Computed formation energy, density and mean nearest-neighbour distance of crystals of four elements

For 16 crystals of four elements, the formation energy, density and mean nearest-neighbour distance were computed with LDA in GPAW 26.7.0. The table shows them. For completeness: the mean atomic mass is derived from the formula alone.

| crystal | structure | mean atomic mass (u) | formation energy (eV/atom) | density (g/cm³) | mean nearest-neighbour distance (Å) |
|---|---|---|---|---|---|
| LuYCo6B4 | P6/mmm | 55.1 | -0.62 | 9.003 | 2.17 |
| GaInBiAs | P3m1 | 117.1 | -0.08 | 6.755 | 2.55 |
| AlGaTeSe | P3m1 | 75.8 | -0.45 | 4.772 | 2.51 |
| SrNiSnH | P4/nmm | 66.5 | -0.52 | 6.116 | 2.45 |
| Al2InP2N | P3m1 | 40.8 | -0.50 | 3.743 | 2.15 |
| Ba2ScTaO6 | Fm-3m | 59.7 | -3.58 | 7.392 | 2.17 |
| InBAsN | R3m | 53.6 | -0.21 | 6.205 | 1.82 |
| MgCd2AsP | P3m1 | 71.0 | -0.23 | 5.835 | 2.66 |
| GeBiSbSe4 | I-4m2 | 102.8 | -0.19 | 6.672 | 2.77 |
| ZrTiCl2F2 | P-3m1 | 41.3 | -2.09 | 3.434 | 2.12 |
| Sn4Te2SeS | C2/m | 105.1 | -0.36 | 6.474 | 2.94 |
| VInPb2O6 | P4/mmm | 67.6 | -1.79 | 9.027 | 2.08 |
| LaYNb2O8 | C2 | 45.1 | -3.56 | 6.058 | 1.94 |
| CdAu2SnS4 | I-42m | 94.2 | -0.28 | 6.809 | 2.45 |
| KTlTeCl6 | F-43m | 64.9 | -1.21 | 4.213 | 2.71 |
| TaNbCrC3 | I4mm | 60.3 | -0.35 | 9.929 | 2.08 |

Of the crystals in the table, Sn4Te2SeS has the largest mean nearest-neighbour distance, 2.94 Å, and InBAsN the smallest mean nearest-neighbour distance, 1.82 Å. In most cases, the crystal with the higher mean atomic mass also has the larger mean nearest-neighbour distance. An exception is CdAu2SnS4: its mean atomic mass is higher than that of KTlTeCl6 (94.2 u against 64.9 u), yet its mean nearest-neighbour distance is smaller (2.45 Å against 2.71 Å).

Calculations of this kind do not show whether all of these crystals can be made, and some of them exist only on paper.